## Calculated density and formation energy for crystals of space group Cmmm

Here we list density and formation energy for 15 crystals of space group Cmmm. The calculations used PET-OMAD-S and were run in UPET. The mean atomic mass is not a calculated result. It follows from the formula.

| crystal | density (g/cm³) | mean atomic mass (u) | formation energy (eV/atom) |
|---|---|---|---|
| AlSi | 2.98 | 27.53 | 0.194 |
| YVAl6 | 3.76 | 37.72 | -0.240 |
| TlBiCl4 | 4.46 | 92.53 | -0.990 |
| Ti4Si3Ge | 5.00 | 43.54 | -0.597 |
| HfSnS4 | 5.25 | 70.91 | -0.882 |
| TiNbSi2 | 5.46 | 49.24 | -0.498 |
| MgIn2 | 5.92 | 84.65 | -0.050 |
| Zr3NbC4 | 7.04 | 51.83 | -0.899 |
| Nb2CN | 8.13 | 52.96 | -0.931 |
| Zr3TaC4 | 8.57 | 62.83 | -0.931 |
| HfV3 | 9.21 | 82.83 | 0.167 |
| TaNb3C4 | 9.57 | 63.46 | -0.645 |
| AuPd3 | 14.17 | 129.06 | -0.041 |
| HfTa7N8 | 15.31 | 97.32 | -1.191 |
| Au7Pd | 18.58 | 185.65 | -0.037 |

Crystals with a higher density mostly have a higher mean atomic mass as well. There are exceptions. One exception is Nb2CN. It has a higher density than TlBiCl4 (8.13 g/cm³ against 4.46 g/cm³), but its mean atomic mass is lower (52.96 u against 92.53 u). TlBiCl4 has heavier atoms than Nb2CN, but a lower density. The atoms in TlBiCl4 are spread over more space: 34.413 Å³ per atom, compared with 10.811 Å³. That accounts for the difference. 3 crystals in the table contain silicon. Their mean density is 4.48 g/cm³, against 9.16 g/cm³ for the rest.